### Elastic constant C11, elastic constant C12 and Young's modulus of crystals that contain mercury

The elastic constant C11, elastic constant C12 and Young's modulus shown for these 12 crystals that contain mercury come from Stillinger-Weber calculations run in LAMMPS. Whether each of these crystals can be made is not settled by such calculations. Some of them exist only on paper.

| crystal | structure | C11 (GPa) | C12 (GPa) | Young's modulus (GPa) |
|---|---|---|---|---|
| Zn3HgS4 | P3m1 | 119 | 63.6 | 68.65 |
| Zn4HgSeS4 | R3m | 121 | 62.2 | 76.55 |
| Zn6CdHgS8 | P3m1 | 125 | 60.7 | 77.20 |
| Hg3TeS2 | P3m1 | 77 | 43.3 | 47.69 |
| Hg5TeSe2S2 | R3m | 77 | 42.5 | 48.91 |
| Cd3Hg2SeS4 | R3m | 106 | 39.4 | 81.50 |
| Cd5Hg2S7 | R3m | 114 | 38.7 | 90.76 |
| ZnCd2HgS4 | P-4m2 | 123 | 37.1 | 83.32 |
| Hg5Se4S | I-4m2 | 83 | 35.6 | 52.80 |
| CdHgS2 | P-4m2 | 111 | 34.9 | 83.16 |
| Cd3HgTe4 | P-43m | 62 | 33.0 | 48.40 |
| ZnCd2HgSe4 | P-4m2 | 99 | 30.7 | 69.25 |

The Young's modulus ranges from 47.69 GPa for Hg3TeS2 to 90.76 GPa for Cd5Hg2S7. As a rule, the elastic constant C11 is higher where the Young's modulus is higher, with some exceptions. Cd5Hg2S7 has a higher Young's modulus than Zn6CdHgS8 (90.76 GPa against 77.20 GPa). Its elastic constant C11, at 114 GPa, is nevertheless lower than the 125 GPa of Zn6CdHgS8. Cd3Hg2SeS4 and Zn3HgS4 form a further exception: Cd3Hg2SeS4 has the higher Young's modulus (81.50 GPa against 68.65 GPa), yet its elastic constant C11 is lower than that of Zn3HgS4 (106 GPa against 119 GPa). Averaged over the 3 crystals that contain tellurium, the Young's modulus is 48.33 GPa, against 75.91 GPa for the rest.